Computed ionisation energy and minimum direct gap for films that contain phosphorus

For 12 films that contain phosphorus, the table gives the ionisation energy and minimum direct gap. These are calculated values, obtained with LDA in VASP.

```
crystal            crystal structure                    film  ionisation energy (eV)  minimum direct gap (eV)
GaAlP2(100)                    P-4m2                  13.4 Å                   5.640                      1.3
ZnSiAsP(11-20)                   R3m                   7.7 Å                   5.409                      0.8
AlGa4P5(11-20)                   R3m                   5.7 Å                   5.613                      0.4
InP(10-10)                  wurtzite                  14.2 Å                   5.280                      0.9
Ga2AsP(11-20)                    R3m                   9.7 Å                   5.264                      1.0
In3Sb2P(110)                       –  14 Å, P at the surface                   4.863                      0.3
AlB3As2P2(11-20)                 R3m                   6.8 Å                   5.431                      0.9
In3AsP2(11-20)                  P3m1                   6.3 Å                   5.277                      0.7
Al2Ga3P5(010)                     Cm                   3.8 Å                   5.903                      2.1
AlIn4As2P3(11-20)                R3m                   4.1 Å                   5.558                      1.9
AlP(10-10)                  wurtzite                  16.6 Å                   5.817                      1.8
AlInAsP(11-20)                   R3m                   4.1 Å                   5.712                      1.9
```

On the whole, a larger minimum direct gap goes with a higher ionisation energy, but not in every case. Compare Ga2AsP(11-20) and AlGa4P5(11-20). The minimum direct gap is larger for Ga2AsP(11-20) (1.0 eV against 0.4 eV), but the ionisation energy of Ga2AsP(11-20) is lower (5.264 eV against 5.613 eV), contrary to the trend.